## Calculated density and mean nearest-neighbour distance of crystals that contain beryllium

In the table, 9 crystals that contain beryllium are given with their density and mean nearest-neighbour distance, which were obtained from HSE06 calculations in VASP.

```
crystal	density (g/cm³)	mean nearest-neighbour distance (Å)
Be2SiSnSb4 (I-4)	5.19	2.51
MgBe2As2 (P-3m1)	4.05	2.38
Be2SiSnSb2As2 (P1)	5.02	2.37
HfBe2 (P6/mmm)	8.37	2.35
Mg3BeGe4P8 (C2)	3.09	2.33
ZnBeSe2 (Pmc2_1)	4.84	2.29
ZnBeGaCuS4 (I-4)	3.91	2.19
Be8S7O (Imm2)	2.35	1.95
Be4SO3 (Imma)	2.70	1.69
```

When the crystals are compared by density, those with the higher values are mostly found to have a larger mean nearest-neighbour distance too. An exception is found for HfBe2 and MgBe2As2: the density of HfBe2 is higher (8.37 g/cm³ against 4.05 g/cm³), yet its mean nearest-neighbour distance is smaller (2.35 Å against 2.38 Å). The largest mean nearest-neighbour distance in the table is found for Be2SiSnSb4 (2.51 Å), the smallest for Be4SO3 (1.69 Å).